## Data set: Young's modulus, Poisson's ratio, lattice parameter b and lattice parameter c of crystals of space group P1 that contain nitrogen

Each row holds one of 6 crystals of space group P1 that contain nitrogen, with its Young's modulus, Poisson's ratio, lattice parameter b and lattice parameter c as calculated by SevenNet-0+D3(BJ) in SevenNet 0.13.0.

```
crystal       Young's modulus (GPa)  Poisson's ratio   b (Å)  c (Å)
SiGe3N4O2                     142.3            0.193  5.4153  5.428
Mg4Si3GeN8                    227.5            0.283  5.3336  6.474
Zn4Si3GeN8                    254.3            0.285  5.2971  6.329
Cd4Si3GeN8                    193.9            0.316  5.4510  6.787
Mg4Hf2SiSnN8                  150.7            0.324  5.8380  6.800
Mg4Zr2SiSnN8                  138.9            0.327  5.8805  6.839
```

A higher Poisson's ratio generally goes with a larger lattice parameter c in this table. Zn4Si3GeN8 and Mg4Si3GeN8 run against this tendency: Zn4Si3GeN8 has the higher Poisson's ratio (0.285 against 0.283), yet its lattice parameter c is smaller (6.329 Å against 6.474 Å).

The 3 crystals that contain magnesium have a mean lattice parameter c of 6.704 Å. The others average 6.181 Å. At 6.839 Å, the lattice parameter c of Mg4Zr2SiSnN8 is the largest in the table. SiGe3N4O2 sits at the other end with 5.428 Å.